For 9 point defects in crystals that contain zinc, the table shows the distance to the site's neighbours and maximum gap near the Fermi level. These were obtained from PBEsol calculations in VASP.

```
crystal     crystal structure                                                             defect  mean distance to neighbours (Å)  max. gap near the Fermi level (eV)
ZnO                 rock salt                                                            12.5% H                            2.157                                1.76
Zn5SeS4                   R3m                                                           6.25% Cl                            2.564                                1.37
Zn2SeS                   P3m1                   11.1% As, +3% biaxial strain in the (0001) plane                            2.408                                1.14
ZnS                    P6_3mc                                                           16.7% Ga                            2.461                                1.04
MgZnCdTe3              P6_3mc                                         Se-doped, cell of 36 atoms                            2.599                                0.96
ZnSnO3                    R-3                                         Bi-doped, cell of 40 atoms                            2.236                                0.73
Zn2TeSe                 P-4m2                                         Sb-doped, cell of 32 atoms                            2.553                                0.69
Na2MgZnAs2              P-4m2  Al-doped, −2% biaxial strain in the (001) plane, cell of 24 atoms                            2.775                                0.53
Zn3CdTeSe3                 Cm                                                           16.7% Sb                            2.864                                0.36
```

- The distance to the site's neighbours is largest for Zn3CdTeSe3 with 16.7% Sb, with 2.864 Å. It is smallest for ZnO with 12.5% H, with 2.157 Å.
- In most cases, a larger maximum gap near the Fermi level goes with a smaller distance to the site's neighbours.
- Compare Zn5SeS4 with 6.25% Cl with Bi-doped ZnSnO3. The maximum gap near the Fermi level is larger for Zn5SeS4 with 6.25% Cl (1.37 eV) than for Bi-doped ZnSnO3 (0.73 eV). Still, the distance to the site's neighbours of Zn5SeS4 with 6.25% Cl is larger, at 2.564 Å against 2.236 Å.
- The distance to the site's neighbours averages 2.672 Å over the 3 crystals that contain tellurium. Over the rest it averages 2.433 Å.